The table below gives the surface energy, density of states near the Fermi level and work function of 7 films with (10-11) faces, calculated with PBEsol in GPAW.

```
crystal          crystal structure    film  surface energy (J/m²)  DOS within 0.2 eV of the Fermi level (states/eV per atom)  work function (eV)
Ba2N(10-11)                   R-3m  13.4 Å                   0.30                                                       0.58                 2.1
Y(10-11)                       hcp  13.6 Å                   1.09                                                       2.14                 3.2
MgAl2(10-11)                 P-3m1  10.1 Å                   0.81                                                       0.46                 3.9
Ta2VN3(10-11)                P-62m   7.2 Å                   2.70                                                       0.50                 4.0
AlB2(10-11)                 P6/mmm  12.2 Å                   1.75                                                       0.11                 4.6
NbCo6Ge6(10-11)             P6/mmm  11.2 Å                   1.84                                                       0.73                 4.9
Rh(10-11)                      hcp  12.3 Å                   2.46                                                       1.68                 5.2
```

Crystals with a higher surface energy tend to have a larger work function as well. The tendency does not hold for Ta2VN3(10-11) and NbCo6Ge6(10-11). Here the crystal with the higher surface energy, Ta2VN3(10-11) (2.70 J/m² against 1.84 J/m²), has the smaller work function (4.0 eV against 4.9 eV).